Computed elastic constant C13, Debye temperature and density of states near the Fermi level for crystals of space group P3m1

The elastic constant C13, Debye temperature and density of states near the Fermi level in this table rest on calculations with LDA in CP2K and cover 14 crystals of space group P3m1.

| crystal | C13 (GPa) | elastic Debye temperature (K) | DOS within 0.2 eV of the Fermi level (states/eV per atom) |
|---|---|---|---|
| AlIn2Bi3 | 25.22 | 168.9 | 0.0 |
| GaIn2Sb3 | 27.79 | 217.4 | 0.0 |
| Al2InBiAs2 | 34.82 | 229.9 | 0.2 |
| GaIn2BiP2 | 33.18 | 250.3 | 0.0 |
| In3AsPN | 51.09 | 264.5 | 0.1 |
| Al2GaBiAs2 | 30.97 | 288.3 | 0.0 |
| GeSn2C | 44.05 | 308.5 | 0.2 |
| AlCuAg | 89.26 | 317.4 | 0.3 |
| Ga3SbP2 | 35.85 | 345.3 | 0.0 |
| AlGa2As2N | 51.25 | 364.4 | 0.1 |
| Si5Pb | 39.05 | 381.6 | 0.1 |
| AlNiCu | 109.37 | 439.9 | 0.5 |
| Si5C | 66.22 | 647.9 | 0.1 |
| AlBAsN | 49.83 | 716.0 | 0.1 |

The table shows a tendency for the Debye temperature to be higher when the elastic constant C13 is higher. Against the trend, the Debye temperature of In3AsPN is lower than that of Ga3SbP2, 264.5 K against 345.3 K, although its elastic constant C13 is higher, 51.09 GPa against 35.85 GPa.

AlBAsN shows the highest Debye temperature in the table, at 716.0 K, while AlIn2Bi3 shows the lowest Debye temperature, at 168.9 K. Averaged over the 5 crystals that contain indium, the Debye temperature is 226.2 K. The remaining crystals average 423.3 K.